Crystals of space group Pm-3m that contain sulfur compared by lattice parameter a and band gap

The 7 crystals of space group Pm-3m that contain sulfur in this table are compared by lattice parameter a and band gap. The calculations used optB88-vdW and were run in SIESTA. The mean atomic masses are determined by the formulas, not by the calculations.

\begin{tabular}{lrrr}
\hline
crystal & a (Å) & band gap (eV) & mean atomic mass (u) \\
\hline
Li8SO3 & 4.974 & 3.4 & 11.3 \\
Zn4Se3S & 5.336 & 0.0 & 66.3 \\
Mg4Se3S & 5.462 & 2.1 & 45.8 \\
Li8S3O & 5.503 & 3.2 & 14.0 \\
Te5S3 & 6.041 & 0.0 & 91.8 \\
Sn4Se3S & 6.073 & 0.0 & 93.0 \\
Pb4Se3S & 6.202 & 0.5 & 137.2 \\
\hline
\end{tabular}

- In most of the table, where the mean atomic mass is higher, the lattice parameter a is larger as well.
- The tendency does not hold for Zn4Se3S and Li8S3O. The mean atomic mass of Zn4Se3S, 66.3 u, is higher than that of Li8S3O, 14.0 u, but its lattice parameter a, 5.336 Å, is smaller than the 5.503 Å of Li8S3O.
- Of the crystals listed, Pb4Se3S has the largest lattice parameter a, 6.202 Å, and Li8SO3 has the smallest, 4.974 Å.